# Calculated density of states near the Fermi level and net spin moment per atom of films with (100) faces

This table covers 6 films with (100) faces. For each, it gives the density of states near the Fermi level and net spin moment per atom. We calculated them with r2SCAN in the unnamed code.

| crystal | crystal structure | film | DOS within 0.2 eV of the Fermi level (states/eV per atom) | net moment per atom (μB) |
|---|---|---|---|---|
| CaVO3(100) | – | 8 Å, O at the surface | 0.183 | 0.20 |
| TiAl2Cu3(100) | – | 11 Å, Ti at the surface | 0.392 | 0.33 |
| Zn2CdRu(100) | – | 7 Å, Cd at the surface | 0.365 | 0.17 |
| MnGa2Ni4Re(100) | – | 8 Å, Re at the surface | 0.674 | 0.82 |
| Y5Mn5Al3As2(100) | – | 10 Å, As at the surface | 0.634 | 1.20 |
| VO2(100) | Pnma | 13.9 Å | 0.268 | 0.33 |

The density of states near the Fermi level is highest for MnGa2Ni4Re(100), at 0.674 states/eV per atom. It is lowest for CaVO3(100), at 0.183 states/eV per atom. In most cases, a higher density of states near the Fermi level comes with a larger net spin moment per atom. Zn2CdRu(100) and CaVO3(100) break the pattern. The density of states near the Fermi level is 0.365 states/eV per atom for Zn2CdRu(100) and 0.183 states/eV per atom for CaVO3(100). The net spin moment per atom is 0.17 μB for Zn2CdRu(100) and 0.20 μB for CaVO3(100), so that of Zn2CdRu(100) is smaller.